## Calculated change in volume per atom and maximum gap near the Fermi level of point defects in crystals that contain oxygen

The table below lists the change in volume per atom and maximum gap near the Fermi level of 15 point defects in crystals that contain oxygen, all calculated with PBEsol in the unnamed code.

```
crystal	crystal structure	defect	change in volume (%)	max. gap near the Fermi level (eV)
Ca3SiO	Imma	12.5% S	4.36	0.20
KAgO	I4/mmm	Mn-doped, cell of 36 atoms	-0.11	0.66
In2CdO4	spinel	25% Ga	-4.61	1.02
SnO2	rutile	6.25% Pd	-0.82	1.03
BaLa2PdO5	P4/mbm	P-doped, cell of 36 atoms	3.22	1.42
HfO2	rutile	25% N	3.24	2.05
TiO2	I4_1/amd	Mg-doped, cell of 30 atoms	0.97	2.15
SnSiO4	I-4	Sb-doped, cell of 30 atoms	5.11	2.21
La5YO9	Cm	P-doped, cell of 30 atoms	7.19	2.27
CaV2O6	C2/m	Sn-doped, cell of 27 atoms	0.49	2.52
Ba2TaAlO6	Fm-3m	Hf-doped, cell of 40 atoms	3.23	3.25
CaWO4	I4_1/a	10% Mg	-1.48	3.99
ZrSiO4	I4_1/a	B-doped, cell of 60 atoms	-0.93	4.07
YAl3B4O12	R32	In-doped, cell of 40 atoms	4.96	4.35
CaAl2O4	P2_1/m	Sr-doped, cell of 28 atoms	1.90	5.00
```

In this table, the maximum gap near the Fermi level shows no clear dependence on the change in volume per atom. Looking at the change in volume per atom, the largest value belongs to P-doped La5YO9 (7.19 %) and the smallest to In2CdO4 with 25% Ga (−4.61 %).